## Minimum optical phonon frequency, density and formation energy for a set of crystals that contain scandium

For this exercise we computed the minimum optical phonon frequency, density and formation energy of 8 crystals that contain scandium with PET-OMat-S+D3(BJ), using UPET 0.3.1, and collected the results in the following table. Only the mean atomic mass stands apart here, as it is obtained from the formula and not from the calculations.

```
crystal           min. optical phonon at Γ (cm⁻¹)  mean atomic mass (u)  density (g/cm³)  formation energy (eV/atom)
Sc2Zn2S5 (P-3m1)                              -56                  42.3             3.79                       -1.37
Sc5AlN6 (P4/mmm)                              -67                  28.0             4.30                       -1.95
ScAlGa2N4 (Pm)                                140                  33.4             4.66                       -1.09
YScAlN3 (Imm2)                               -216                  33.8             4.90                       -1.62
Sc2AlInN4 (R-3m)                              117                  36.0             5.51                       -1.30
Y2ScInN4 (R3m)                                 92                  49.2             6.22                       -1.44
ScAlIn2N4 (R3m)                               102                  44.7             6.62                       -0.73
YScIn2N4 (R3m)                                 88                  52.4             6.83                       -0.94
```

If you plot the formation energy against the minimum optical phonon frequency, most points follow a rising trend, so a higher minimum optical phonon frequency usually means a higher formation energy. You can see an exception in ScAlGa2N4 and ScAlIn2N4: ScAlGa2N4 has the higher minimum optical phonon frequency of the two, 140 cm⁻¹ compared with 102 cm⁻¹, and still its formation energy (-1.09 eV/atom) is lower than that of ScAlIn2N4 (-0.73 eV/atom). The formation energy ranges from -1.95 eV/atom for Sc5AlN6 up to -0.73 eV/atom for ScAlIn2N4.

When you look through the phonon frequencies in the table, keep in mind that a negative value stands for an imaginary frequency, so any such value shows that the structure is not stable in this form.